Effective electron mass and density of crystals of space group R3m that contain sulfur: calculated values

This table holds calculated effective electron mass and density for 6 crystals of space group R3m that contain sulfur. The calculations used RPBE and were run in SIESTA 5.4.2. I did not calculate the mean atomic mass. It comes directly from the chemical formula.

```json
[
  {"crystal": "ZnBe3Se3S", "electron mass (mₑ)": 0.396, "mean atomic mass (u)": 45, "density (g/cm³)": 4.1},
  {"crystal": "BaPbSO", "electron mass (mₑ)": 0.301, "mean atomic mass (u)": 98, "density (g/cm³)": 6.3},
  {"crystal": "ZnBe3Te3S", "electron mass (mₑ)": 0.256, "mean atomic mass (u)": 63, "density (g/cm³)": 4.6},
  {"crystal": "Mg2TeS", "electron mass (mₑ)": 0.237, "mean atomic mass (u)": 52, "density (g/cm³)": 2.9},
  {"crystal": "Mg5TeSe2S2", "electron mass (mₑ)": 0.222, "mean atomic mass (u)": 47, "density (g/cm³)": 2.8},
  {"crystal": "ZnHgSeS", "electron mass (mₑ)": 0.047, "mean atomic mass (u)": 94, "density (g/cm³)": 6.0}
]
```

The largest effective electron mass in the table belongs to ZnBe3Se3S (0.396 mₑ), the smallest to ZnHgSeS (0.047 mₑ). Knowing the effective electron mass of a crystal in this set says little about its mean atomic mass.

With RPBE, volumes usually come out slightly larger than measured ones, which makes the densities slightly too low.